Crystals of four elements and their calculated formation energy, mean nearest-neighbour distance and elastic constant C11

The table gives the formation energy, mean nearest-neighbour distance and elastic constant C11 calculated for 12 crystals of four elements. The calculations were performed with VASP at the PBE level. Calculations of this kind do not establish whether all of these crystals can be made, and some of them exist only on paper.

| crystal | formation energy (eV/atom) | mean nearest-neighbour distance (Å) | C11 (GPa) |
|---|---|---|---|
| AlIn4As4P (R3m) | -0.270 | 2.59 | 96 |
| Hf2Si2PI (P4mm) | -0.615 | 2.68 | 199 |
| MgGeSeS (R3m) | -0.727 | 2.68 | 106 |
| MgZn2HgS4 (P3m1) | -0.759 | 2.41 | 90 |
| Al2CuAgS4 (I-4) | -0.778 | 2.32 | 95 |
| SnPbBi2O6 (R-3) | -1.271 | 2.20 | 117 |
| ZrHfCN (P4/mmm) | -1.405 | 2.31 | 481 |
| MgZnGe2O6 (R3) | -1.845 | 1.92 | 329 |
| MgZnGa4O8 (F-43m) | -1.954 | 2.00 | 227 |
| Ba2BiSbO6 (Fm-3m) | -2.027 | 2.26 | 230 |
| Li2NbAsO6 (R3) | -2.036 | 1.92 | 227 |
| LaTaSi2O8 (I-4m2) | -2.848 | 1.75 | 322 |

The lowest elastic constant C11 is obtained for MgZn2HgS4, with 90 GPa, and the highest for ZrHfCN, with 481 GPa. Crystals with a higher elastic constant C11 tend to have a lower formation energy. An exception is found for ZrHfCN and Li2NbAsO6. The elastic constant C11 of ZrHfCN is higher (481 GPa against 227 GPa), yet its formation energy is higher (-1.405 eV/atom against -2.036 eV/atom). The mean elastic constant C11 amounts to 97 GPa for the 3 crystals that contain sulfur and to 248 GPa for the others.